The table lists bulk modulus, Poisson's ratio and elastic constant C44 for 13 crystals of space group P4/mmm, calculated with MACE-MPA-0 in MACE.

| crystal | bulk modulus (GPa) | Poisson's ratio | C44 (GPa) |
|---|---|---|---|
| LiInSe | 23.04 | 0.361 | 0.74 |
| Ba3CaAs2O | 27.82 | 0.326 | 4.26 |
| Rb6BiAs | 12.53 | 0.330 | 8.81 |
| CuPbTe2 | 43.51 | 0.338 | 10.51 |
| Pb4Te2SeS | 40.12 | 0.282 | 13.05 |
| LiAgO | 77.98 | 0.268 | 27.51 |
| SrCuO2 | 109.32 | 0.260 | 42.49 |
| Ta3Cr5 | 234.13 | 0.341 | 61.89 |
| HfNbV2N4 | 242.69 | 0.314 | 67.23 |
| AlFeBi2O6 | 134.47 | 0.230 | 96.88 |
| TaAlC2 | 220.91 | 0.273 | 102.18 |
| TiTaB2 | 236.74 | 0.245 | 103.58 |
| HfTiCN | 274.81 | 0.216 | 163.82 |

HfTiCN has the highest elastic constant C44 (163.82 GPa), LiInSe the lowest elastic constant C44 (0.74 GPa). Crystals with a higher elastic constant C44 mostly have a higher bulk modulus. Compared with Ta3Cr5, AlFeBi2O6 has the higher elastic constant C44 (96.88 GPa against 61.89 GPa), yet its bulk modulus of 134.47 GPa is lower than the 234.13 GPa of Ta3Cr5.